We calculated the degree of spin polarisation near the Fermi level and density of states near the Fermi level of 20 crystals that contain cobalt with LDA, using GPAW. The results are collected in the table. Before these calculations, all structures were relaxed with PBEsol. One column, the mean atomic mass, comes from the formula rather than from the calculations.

| crystal | structure | degree of spin polarisation (%) | mean atomic mass (u) | DOS within 0.2 eV of the Fermi level (states/eV per atom) |
|---|---|---|---|---|
| Co3Ni2Pt3 | Pmm2 | 54.75 | 109.9 | 1.237 |
| FeCoPt | I4mm | 42.91 | 103.3 | 1.274 |
| CoAg | WC type | 76.03 | 83.4 | 1.318 |
| CoNiPd2 | P-6m2 | 76.32 | 82.6 | 1.331 |
| CoNiRu2 | P3m1 | 15.16 | 79.9 | 1.240 |
| CoNiMo | P3m1 | 1.90 | 71.2 | 1.212 |
| Co4GeSn | P-6m2 | 14.14 | 71.2 | 1.356 |
| Co2NiAg | Pmm2 | 71.06 | 71.1 | 1.210 |
| Co2CuRu | Imm2 | 12.43 | 70.6 | 1.413 |
| Co3Ni3Ru2 | P-4m2 | 6.94 | 69.4 | 1.621 |
| YCo5 | P6/mmm | 65.19 | 63.9 | 1.736 |
| CoCu | WC type | 66.41 | 61.2 | 1.133 |
| Co3Cu | P-6m2 | 60.57 | 60.1 | 0.998 |
| CoNi3 | P6_3/mmc | 78.35 | 58.8 | 1.546 |
| FeCo7 | P4/mmm | 48.32 | 58.5 | 1.258 |
| MnCo2Ni5 | Cmmm | 28.37 | 58.3 | 1.306 |
| FeCo | P2/c | 53.09 | 57.4 | 1.210 |
| Fe2CoNi | Pmmm | 2.44 | 57.3 | 1.377 |
| MnCo | CsCl type | 78.45 | 56.9 | 1.038 |
| AlCo | P3m1 | 38.06 | 43.0 | 0.887 |

Of the crystals in the table, MnCo has the highest degree of spin polarisation near the Fermi level (78.45 %) and CoNiMo the lowest (1.90 %). We see no clear connection between the degree of spin polarisation near the Fermi level and the density of states near the Fermi level of these crystals. The 3 crystals that contain ruthenium have a mean degree of spin polarisation near the Fermi level of 11.51 %. For the others, the mean is 50.37 %.